### Films with (001) faces: calculated mean nearest-neighbour distance, surface energy and density of states near the Fermi level

We calculated the mean nearest-neighbour distance, surface energy and density of states near the Fermi level of 14 films with (001) faces with PBEsol in the unnamed plane-wave code, and the table collects the results.

```
crystal,crystal structure,film,mean nearest-neighbour distance (Å),surface energy (J/m²),DOS within 0.2 eV of the Fermi level (states/eV per atom)
Ti2N(001),rutile,4.5 Å,1.95,2.928,1.06
IrO2(001),Pa-3,12.2 Å,1.95,2.049,0.76
ZrN(001),rock salt,9.1 Å,2.20,1.667,0.44
HfN(001),rock salt,11.3 Å,2.21,1.709,0.32
TiCr2S4(001),C2/m,5.3 Å,2.31,0.397,0.76
TiNiSi(001),Pnma,3.5 Å,2.32,2.596,1.18
BeAu(001),P2_13,4.7 Å,2.32,1.251,0.38
CoCu3(001),Cmcm,7.0 Å,2.40,2.118,0.86
AlCo2Cu(001),C2/c,8.3 Å,2.41,1.789,1.04
PtSi(001),Pnma,5.9 Å,2.44,1.691,0.53
RhGe(001),Pnma,16.1 Å,2.45,1.815,0.43
PtSn4(001),Ccce,6.4 Å,2.64,0.768,0.50
Ag(001),fcc,6.1 Å,2.84,1.131,0.34
Zr2Ag(001),I4/mmm,11.9 Å,2.96,2.462,1.36
```

Of all entries, Ti2N(001) has the highest surface energy (2.928 J/m²) and TiCr2S4(001) has the lowest (0.397 J/m²). Crystals with a higher surface energy mostly have a higher density of states near the Fermi level as well. HfN(001) and TiCr2S4(001) go against this tendency: HfN(001) has the higher surface energy (1.709 J/m² against 0.397 J/m²), yet its density of states near the Fermi level, 0.32 states/eV per atom, is lower than that of TiCr2S4(001), 0.76 states/eV per atom. AlCo2Cu(001) and RhGe(001) have nearly the same surface energy, 1.789 J/m² and 1.815 J/m², but clearly different densities of states near the Fermi level, 1.04 states/eV per atom and 0.43 states/eV per atom.